The table lists the formation energy, density of states near the Fermi level and lattice parameter a of 9 crystals of space group P4mm that contain rhodium, calculated with PBEsol in VASP 6.6.1. No calculation is needed for the mean atomic mass, since the formula determines it.

```
crystal        formation energy (eV/atom)  DOS within 0.2 eV of the Fermi level (states/eV per atom)  mean atomic mass (u)   a (Å)
Al3PtRhIr                           -0.99                                                        0.2                  95.2  2.8978
Al3NiRhRu                           -0.83                                                        0.3                  57.3  2.9721
Al3NiCuRh                           -0.66                                                        0.3                  51.0  2.9417
Ti2Al3RhRu4                         -0.79                                                        0.5                  68.4  3.0168
Ag3Rh3Sb2                           -0.07                                                        0.6                 109.5  4.0218
TaAlRhRu                            -0.66                                                        0.6                 103.0  2.9926
AlNiCuRh                            -0.24                                                        0.7                  63.0  2.9489
Ti3Ta2CuRh4                         -0.49                                                        1.0                  98.1  2.8832
AlGaCu2Rh2Ru2                       -0.18                                                        1.3                  79.0  2.9508
```

AlGaCu2Rh2Ru2 has the highest density of states near the Fermi level in the table, 1.3 states/eV per atom, and Al3PtRhIr has the lowest density of states near the Fermi level, 0.2 states/eV per atom. The formation energy and the density of states near the Fermi level tend to rise together: a higher formation energy usually comes with a higher density of states near the Fermi level. The tendency does not hold for Ag3Rh3Sb2 and Ti3Ta2CuRh4. Although Ag3Rh3Sb2 has a higher formation energy (-0.07 eV/atom against -0.49 eV/atom), its density of states near the Fermi level of 0.6 states/eV per atom is lower than the 1.0 states/eV per atom of Ti3Ta2CuRh4.